**Calculated mean nearest-neighbour distance and surface energy for films with (100) faces that contain bromine**

The mean nearest-neighbour distance and surface energy given below were computed for 8 films with (100) faces that contain bromine at the PET-OMat-S level, with UPET 0.3.1 used for all runs.

| crystal | crystal structure | film | mean nearest-neighbour distance (Å) | surface energy (J/m²) |
|---|---|---|---|---|
| CsAuBr3(100) | I4/mmm | 7.9 Å | 2.75 | 0.057 |
| SrBrF(100) | P4/nmm | 10.4 Å | 2.70 | 0.405 |
| MnPBr(100) | Pca2_1 | 11.7 Å | 2.29 | −0.173 |
| CsPbBr3(100) | I4/mcm | 4.2 Å | 3.09 | 0.164 |
| NaAg4Br5(100) | C2/m | 6.0 Å | 2.65 | 0.152 |
| SrBr2(100) | Pnma | 11.5 Å | 3.10 | 0.094 |
| Sr2CuBr2O2(100) | I4/mmm | 4.0 Å | 2.38 | 0.586 |
| Ag2IBr(100) | P4/nmm | 4.3 Å | 2.71 | 0.005 |

The smallest mean nearest-neighbour distance is obtained for MnPBr(100) (2.29 Å) and the largest mean nearest-neighbour distance for SrBr2(100) (3.10 Å). No consistent tendency linking surface energy to mean nearest-neighbour distance can be made out from these data.